Films that contain silicon: calculated work function, density of states near the Fermi level and mean nearest-neighbour distance

We report the work function, density of states near the Fermi level and mean nearest-neighbour distance of 8 films that contain silicon, calculated at the PBE level with the unnamed plane-wave code.

```
crystal            crystal structure                     film  work function (eV)  DOS within 0.2 eV of the Fermi level (states/eV per atom)  mean nearest-neighbour distance (Å)
Zr3PtRuW2Si2(010)                  –  12 Å, Pt at the surface               4.123                                                      0.707                                 2.59
IrSi(100)                          –   8 Å, Si at the surface               4.986                                                      0.645                                 2.39
TiPtSi2(010)                  Pmc2_1                   14.0 Å               4.757                                                      0.612                                 2.42
NiPdSiGe(010)                      –  12 Å, Ge at the surface               4.716                                                      0.538                                 2.38
ScZrHf2Si4(100)                    –  11 Å, Sc at the surface               3.548                                                      0.462                                 2.61
Ta2Pt6Si3Ge(100)                   –   8 Å, Ta at the surface               4.702                                                      0.441                                 2.49
HfSi2(110)                      Cmcm                   10.7 Å               3.213                                                      0.383                                 2.53
Pt2Si3(0001)                P6_3/mmc                   18.1 Å               4.323                                                      0.317                                 2.46
```

The work function is largest for IrSi(100), at 4.986 eV, and smallest for HfSi2(110), at 3.213 eV. In broad terms, the work function tends to be smaller where the mean nearest-neighbour distance is larger. Comparing Zr3PtRuW2Si2(010) with HfSi2(110) illustrates a departure from the trend. With a mean nearest-neighbour distance of 2.59 Å against 2.53 Å, Zr3PtRuW2Si2(010) might be expected to follow the pattern, yet its work function of 4.123 eV is larger than the 3.213 eV found for HfSi2(110).